## Table of bulk modulus, band gap and volume per atom for crystals that contain magnesium

Each row gives one of 6 crystals that contain magnesium, with the bulk modulus, band gap and volume per atom calculated with r2SCAN in GPAW.

```
crystal        structure  bulk modulus (GPa)  band gap (eV)  volume per atom (Å³)
LuMg           CsCl type                48.2           0.00                  25.6
MgSnPbS3            P3m1                64.5           0.34                  23.0
Li2Mg2BiAs         P-4m2                41.6           1.01                  22.7
Mg2Si       antifluorite                58.5           0.45                  21.2
LiMgPtSn           F-43m                96.3           0.00                  16.8
MgRh           CsCl type               126.1           0.00                  14.9
```

The volume per atom ranges from 14.9 Å³ for MgRh to 25.6 Å³ for LuMg. As a rule, the volume per atom is smaller where the bulk modulus is higher, with some exceptions. Compared with Li2Mg2BiAs, LuMg has the higher bulk modulus (48.2 GPa against 41.6 GPa) and still the larger volume per atom (25.6 Å³ against 22.7 Å³).